Volume per atom and density of crystals of space group P-4m2

For 10 crystals of space group P-4m2, the volume per atom and density were calculated with PET-OMAD-S. The calculations were run in UPET, and the results are collected in the table. The mean atomic mass column is obtained from the formula alone, not from the calculations.

| crystal | volume per atom (Å³) | mean atomic mass (u) | density (g/cm³) |
|---|---|---|---|
| Cs2Pb2Br3Cl3 | 38.047 | 102.6 | 4.48 |
| Cs2Sn2Br3Cl3 | 35.842 | 84.9 | 3.93 |
| HgPbSe2 | 33.489 | 141.4 | 7.01 |
| Cs2Ge2Br3Cl3 | 30.572 | 75.7 | 4.11 |
| Ga2In4Sb3As3 | 29.357 | 99.1 | 5.60 |
| Cd4Se3S | 27.251 | 89.8 | 5.47 |
| LuAlCdC2 | 15.711 | 67.7 | 7.15 |
| Li2CuAgS2 | 15.509 | 41.6 | 4.45 |
| Hf2ZnCuSi4 | 15.064 | 74.8 | 8.24 |
| LaTaO4 | 12.555 | 64.0 | 8.46 |

In general, the volume per atom is larger where the mean atomic mass is higher. Ga2In4Sb3As3 and Cs2Sn2Br3Cl3 go against this. Although the mean atomic mass of Ga2In4Sb3As3 (99.1 u) is higher than that of Cs2Sn2Br3Cl3 (84.9 u), a smaller volume per atom is obtained for Ga2In4Sb3As3: 29.357 Å³ against 35.842 Å³. Although the mean atomic mass is nearly the same for Cs2Ge2Br3Cl3 (75.7 u) and Hf2ZnCuSi4 (74.8 u), their volume per atom is not: 30.572 Å³ for Cs2Ge2Br3Cl3, 15.064 Å³ for Hf2ZnCuSi4.